For 8 crystals of four elements, the minimum direct gaps were computed with SCAN in VASP, and the results appear in the table. Before these calculations, the crystal structures had been relaxed with r2SCAN. Unlike the other columns, the mean atomic mass required no calculation beyond the formula.

| crystal | structure | mean atomic mass (u) | minimum direct gap (eV) |
|---|---|---|---|
| CsScNb2O7 | P4/mmm | 43.24 | 1.9 |
| CaTi2PbO6 | P4/mmm | 43.90 | 2.0 |
| Cs2LiLaF6 | Fm-3m | 52.57 | 7.5 |
| TiIr2WO8 | Cmm2 | 62.01 | 0.8 |
| NaLaSn2O6 | P4/mmm | 49.53 | 2.9 |
| Ba2SnPbO6 | I4/m | 69.66 | 0.5 |
| WSiGeO6 | P2 | 42.28 | 1.5 |
| MgCdPb2O4 | P4mm | 76.89 | 1.9 |

Across these crystals, the mean atomic mass and the minimum direct gap appeared to vary independently. The largest minimum direct gap belonged to Cs2LiLaF6 (7.5 eV), the smallest to Ba2SnPbO6 (0.5 eV).